We ran r2SCAN in VASP 6.6.1 on 9 crystals of space group I4/mmm. What came out is the volume per atom and density you see in the table. The mean atomic mass isn't a calculated result. It follows straight from the formula.

| crystal | mean atomic mass (u) | volume per atom (Å³) | density (g/cm³) |
|---|---|---|---|
| BaAg2S2 | 83.4 | 22.711 | 6.1 |
| Ti2Nb2CN3 | 41.9 | 10.335 | 6.7 |
| Zr2Zn | 82.6 | 20.424 | 6.7 |
| Hf3Nb2Se10 | 100.7 | 22.482 | 7.4 |
| Hf3Nb2O10 | 58.8 | 10.485 | 9.3 |
| BaCu2O2 | 59.3 | 13.596 | 7.2 |
| ZrHfTi2N4 | 52.7 | 10.795 | 8.1 |
| Ti2NbN3 | 38.4 | 9.973 | 6.4 |
| Hf3Nb2S10 | 69.5 | 19.254 | 6.0 |

Which crystal has the largest volume per atom? That's BaAg2S2, at 22.711 Å³. The smallest belongs to Ti2NbN3, at 9.973 Å³. Now compare the mean atomic mass with the volume per atom. A higher mean atomic mass mostly comes with a larger volume per atom. The trend isn't perfect. Compare Hf3Nb2Se10 with BaAg2S2. Mean atomic mass: 100.7 u and 83.4 u. Volume per atom: 22.482 Å³ and 22.711 Å³. So Hf3Nb2Se10 has the higher mean atomic mass, but its volume per atom is smaller. Follow one element down its group: Hf3Nb2O10 10.485 Å³, Hf3Nb2S10 19.254 Å³, Hf3Nb2Se10 22.482 Å³. The volume per atom increases at every step.